# Band gaps of crystals of space group Pmm2 that contain oxygen from calculation

For 11 crystals of space group Pmm2 that contain oxygen I calculated the band gaps with r2SCAN, running the calculations in VASP. The results are in the table that follows. All structures come from an earlier relaxation with PBE. Unlike the other columns, the mean atomic mass follows from the formula alone.

\begin{tabular}{lrr}
\hline
crystal & mean atomic mass (u) & band gap (eV) \\
\hline
TaFePb2O6 & 74.72 & 0.0 \\
LaCoTeO2 & 71.49 & 0.0 \\
Sr2ZrPbO6 & 56.97 & 1.1 \\
ZrHf2TiO8 & 52.01 & 3.8 \\
KInSO & 50.49 & 0.5 \\
Zr2HfMoO8 & 48.74 & 1.2 \\
K2TaNbO6 & 44.80 & 2.2 \\
Na2TaNbO6 & 41.58 & 2.4 \\
Li2TaNbO6 & 38.37 & 2.3 \\
Li2TiMoO6 & 25.37 & 1.5 \\
LiTi2AlO6 & 22.57 & 3.4 \\
\hline
\end{tabular}

The series Li2TaNbO6 2.3 eV, Na2TaNbO6 2.4 eV, K2TaNbO6 2.2 eV differs in a single element, taken from successive rows of one group, yet the band gap does not move steadily one way. Crystals with a higher mean atomic mass mostly have a smaller band gap. Compare ZrHf2TiO8 with Li2TiMoO6. Although ZrHf2TiO8 has the higher mean atomic mass, 52.01 u against 25.37 u, its band gap of 3.8 eV is larger than that of Li2TiMoO6, 1.5 eV. Averaged over the 3 crystals that contain titanium, the band gap is 2.9 eV, compared with 1.2 eV for the remaining crystals.